For this exercise we take 13 gallium-doped crystals that contain carbon and tabulate their distance to the site's neighbours, change in volume per atom and substitution energy. Every value was calculated with SevenNet-0, using SevenNet.

```
crystal    crystal structure                      defect  mean distance to neighbours (Å)  change in volume (%)  substitution energy (eV)
Zr2InC              P6_3/mmc  Ga-doped, cell of 32 atoms                             3.25                 -0.78                      -0.1
CaCdC2O6                 R-3  Ga-doped, cell of 40 atoms                             1.77                  3.41                       2.1
Si2SnC3                 P3m1  Ga-doped, cell of 24 atoms                             2.02                 -2.36                      -0.8
Si4SnC5                 P3m1  Ga-doped, cell of 40 atoms                             2.03                  0.70                       1.4
Si3GeSnC3               P3m1  Ga-doped, cell of 32 atoms                             2.41                 -0.67                       0.1
MgCdC2O6                 R-3  Ga-doped, cell of 40 atoms                             2.03                 -0.99                       3.0
Cr2AlC              P6_3/mmc  Ga-doped, cell of 32 atoms                             2.75                 -0.04                       0.2
SiC                     Imm2  Ga-doped, cell of 30 atoms                             2.06                  1.11                       0.2
B13C2                   R-3m  Ga-doped, cell of 60 atoms                             2.06                  2.24                       1.8
C                       Ia-3  Ga-doped, cell of 32 atoms                             1.94                  4.50                       4.6
Si5GeC4                   Cm  Ga-doped, cell of 30 atoms                             2.00                  0.84                       0.7
SiGe4C                  P3m1  Ga-doped, cell of 24 atoms                             2.43                 -0.04                       0.1
Si2PbC3                 Imm2  Ga-doped, cell of 30 atoms                             2.05                  1.37                       1.9
```

No crystal in the table exceeds the substitution energy of Ga-doped C, which is 4.6 eV, and none falls below that of Ga-doped Si2SnC3, which is -0.8 eV. As a general tendency, where the change in volume per atom is larger, the substitution energy is higher too.

This does not hold for every pair. Although the change in volume per atom of Ga-doped SiC (1.11 %) is larger than that of Ga-doped MgCdC2O6 (-0.99 %), the substitution energy of Ga-doped SiC is lower: 0.2 eV against 3.0 eV. If we group together the 7 crystals that contain silicon, their substitution energies average 0.5 eV. The other crystals average 1.9 eV.